Debye temperature, mean nearest-neighbour distance and bulk modulus computed for crystals of space group Pm

For 14 crystals of space group Pm, the Debye temperature, mean nearest-neighbour distance and bulk modulus were calculated at the MACE-MPA-0 level using MACE. The results are collected in the following table.

```
crystal        elastic Debye temperature (K)  mean nearest-neighbour distance (Å)  bulk modulus (GPa)
Be2Al3GaO8                            665.26                                1.724              152.17
CdSiH2O4                              581.93                                1.400              125.22
Ti7CoSi8                              568.19                                2.446              147.57
CoNi6IrSi8                            475.35                                2.295              171.73
GdYH2O4                               460.75                                1.637              111.83
NiPdSi2                               432.10                                2.345              152.77
Al2GaInP2N2                           402.07                                2.086              102.41
Al2Ga2SbN3                            361.05                                2.016               67.00
Pd4Si3Ge                              353.85                                2.472              133.97
Pd2PtIrSi2Ge2                         311.24                                2.458              150.93
Hf5GeN8                               303.35                                2.006               96.95
NiPd2PtGe4                            281.32                                2.471              123.42
Al2Ni2CuAg5                           258.28                                2.665               91.25
Mg3Zn5Te8                             203.57                                2.713               41.91
```

In general, the higher the Debye temperature, the smaller the mean nearest-neighbour distance, although the trend is not strict. The trend does not hold for every pair. Ti7CoSi8 has the higher Debye temperature (568.19 K against 303.35 K), yet its mean nearest-neighbour distance is larger than that of Hf5GeN8 (2.446 Å against 2.006 Å). The mean nearest-neighbour distance is largest for Mg3Zn5Te8 and smallest for CdSiH2O4, at 2.713 Å and 1.400 Å respectively.